Below, the lattice parameter c, maximum zone-centre phonon frequency without LO shift, mean nearest-neighbour distance and minimum optical phonon frequency are listed for 7 crystals of space group P6/mmm. These values were obtained from calculations with optB88-vdW in CP2K 2026.2.

| crystal | c (Å) | max. phonon at Γ, no LO shift (cm⁻¹) | mean nearest-neighbour distance (Å) | min. optical phonon at Γ (cm⁻¹) |
|---|---|---|---|---|
| SrGa2 | 4.756 | 240.69 | 2.8430 | 67.1 |
| WSe3 | 4.940 | 251.90 | 2.4834 | -95.5 |
| WS3 | 4.677 | 453.09 | 2.3460 | -103.8 |
| NbB2 | 3.377 | 749.75 | 2.0163 | 400.2 |
| HfB2 | 3.500 | 785.10 | 2.0463 | 431.0 |
| TiB2 | 3.246 | 862.51 | 1.9588 | 497.7 |
| WO3 | 3.804 | 951.30 | 1.9038 | -279.2 |

The maximum zone-centre phonon frequency without LO shift is highest for WO3 (951.30 cm⁻¹) and lowest for SrGa2 (240.69 cm⁻¹). Where the maximum zone-centre phonon frequency without LO shift is higher, the mean nearest-neighbour distance is mostly smaller. An exception is seen with HfB2 and NbB2: HfB2 has the higher maximum zone-centre phonon frequency without LO shift (785.10 cm⁻¹ against 749.75 cm⁻¹), yet its mean nearest-neighbour distance (2.0463 Å) is larger than that of NbB2 (2.0163 Å). When one element is exchanged for heavier members of the same group, as in WO3 951.30 cm⁻¹, WS3 453.09 cm⁻¹, WSe3 251.90 cm⁻¹, the maximum zone-centre phonon frequency without LO shift falls at each step. For the 3 crystals that contain boron, the mean maximum zone-centre phonon frequency without LO shift is 799.12 cm⁻¹. For the remaining ones, it is 474.25 cm⁻¹. In the table of phonon frequencies, a negative value should be read as an imaginary frequency. Where one appears, the structure is not stable in the form that was computed.